# Films that contain oxygen and their surface energy and mean nearest-neighbour distance

Listed below are 11 films that contain oxygen together with their surface energy and mean nearest-neighbour distance. These values were obtained from calculations with MACE-MPA-0 performed in MACE.

```
crystal           crystal structure    film  surface energy (J/m²)  mean nearest-neighbour distance (Å)
VO2(001)                       C2/m   6.2 Å                   0.57                                 1.81
Mg3Zn2O5(001)                  Immm   7.5 Å                   1.97                                 2.07
ZnBe3O4(010)                   Amm2   6.8 Å                   2.62                                 1.55
MgZnCd2O4(11-20)               P3m1   6.8 Å                   0.73                                 2.03
SnO2(100)                  P4_2/mnm   7.2 Å                   1.15                                 2.05
HfTiO4(100)                 P-42_1m   9.5 Å                   0.79                                 1.90
Nb2O5(110)                     C2/m   7.3 Å                   0.58                                 1.85
Sc2O3(11-20)                    R-3  10.7 Å                   1.33                                 2.04
RuO2(001)                    rutile   4.7 Å                   1.74                                 1.87
SiGeO4(001)                    P2/c   9.3 Å                   1.30                                 1.73
MgZnO2(010)                    Pmmn   4.2 Å                   0.70                                 2.13
```

Ordering the crystals by surface energy did not bring their mean nearest-neighbour distance into any evident pattern.